Minimum direct gaps of crystals that contain oxygen

Calculated values, HSE06@PBE in GPAW: minimum direct gaps for 15 crystals that contain oxygen, one row per crystal. The crystal structures had been relaxed with r2SCAN before these calculations. I took the mean atomic mass from the formula, not from the calculations.

| crystal | structure | mean atomic mass (u) | minimum direct gap (eV) |
|---|---|---|---|
| Hf2TaIrO8 | Cmm2 | 71.5 | 2.6 |
| Sr2Br2O | Cmmm | 70.2 | 5.0 |
| Lu2MgO4 | I4/mmm | 62.6 | 5.1 |
| Sr3Hf2SnO9 | P4/mmm | 58.8 | 5.1 |
| SrZr2PbO6 | P4/mmm | 57.3 | 4.5 |
| Sr3ZrHf2O9 | P4/mmm | 57.0 | 5.7 |
| ZrHf2SiO8 | Pm | 50.4 | 4.7 |
| Ag2CO3 | C2/m | 46.0 | 2.0 |
| CsClO3 | R3m | 43.3 | 7.0 |
| LaAlO3 | Imma | 42.8 | 5.5 |
| CaHfAl2O6 | R32 | 36.9 | 5.8 |
| Si3SnO8 | C2/m | 27.6 | 5.5 |
| NaSrCO3F | P-6m2 | 27.1 | 5.3 |
| CaCO3 | Pnma | 20.0 | 7.0 |
| Li2MgC2O6 | R-3 | 14.4 | 7.4 |

Where the mean atomic mass is higher, the minimum direct gap is usually smaller. The rule is not strict. One exception is Lu2MgO4: its mean atomic mass is higher than that of Ag2CO3 (62.6 u against 46.0 u), yet its minimum direct gap is larger (5.1 eV against 2.0 eV).